Calculations with SevenNet-0+D3(BJ) in SevenNet were carried out for 15 phosphorus-doped crystals, and the resulting distance to the site's neighbours, change in volume per atom and substitution energy are collected in the table.

```
crystal	crystal structure	defect	mean distance to neighbours (Å)	change in volume (%)	substitution energy (eV)
Sn2SeS3	Pmc2_1	P-doped, cell of 24 atoms	2.598	-1.94	1.06
SnS2	P6_3mc	P-doped, cell of 24 atoms	2.593	-1.75	1.29
Ga2TeSe	P-6m2	P-doped, cell of 32 atoms	2.353	-1.67	0.47
BiTe	P-3m1	P-doped, cell of 36 atoms	2.749	-1.54	0.93
In4TeSe2S	P3m1	P-doped, cell of 32 atoms	2.508	-1.41	0.79
WTeSe	P6_3mc	P-doped, cell of 24 atoms	2.428	-1.20	0.53
ZrSnS4	P2/m	P-doped, cell of 24 atoms	2.486	-1.20	1.65
HfSeS	P3m1	P-doped, cell of 27 atoms	2.558	-0.45	1.55
BiSb3Te4S2	R3m	P-doped, cell of 30 atoms	2.793	-0.42	1.22
Cd2SeS	Pm	P-doped, cell of 32 atoms	2.483	-0.39	1.63
ZrHf3Te3Se5	Pm	P-doped, cell of 24 atoms	2.588	-0.03	1.36
LiNbO2	P6_3/mmc	P-doped, cell of 32 atoms	2.279	1.37	4.68
ScTa2AlO8	Imm2	P-doped, cell of 36 atoms	2.364	2.17	7.63
InGaZnO4	R3m	P-doped, cell of 28 atoms	2.368	4.60	5.50
Al2Ga3InN6	Cm	P-doped, cell of 24 atoms	2.319	5.33	3.03
```

A higher substitution energy mostly goes together with a larger change in volume per atom in this table. A counterexample is given by P-doped SnS2 and P-doped WTeSe. Although P-doped SnS2 has the higher substitution energy (1.29 eV against 0.53 eV), a smaller change in volume per atom is obtained for it (−1.75 % against −1.20 %).

This is also observed for P-doped ZrSnS4 and P-doped ZrHf3Te3Se5. Here, P-doped ZrSnS4 is found to have the higher substitution energy of the two (1.65 eV, against 1.36 eV for P-doped ZrHf3Te3Se5), but a change in volume per atom of −1.20 %, which is smaller than the −0.03 % of P-doped ZrHf3Te3Se5. Of all entries, P-doped ScTa2AlO8 has the highest substitution energy, at 7.63 eV, while P-doped Ga2TeSe has the lowest substitution energy, at 0.47 eV. When only the 3 crystals that contain oxygen are considered, the mean substitution energy is 5.94 eV. The rest average 1.29 eV.

The defect energies refer to neutral defects, with atoms exchanged with the pure elements.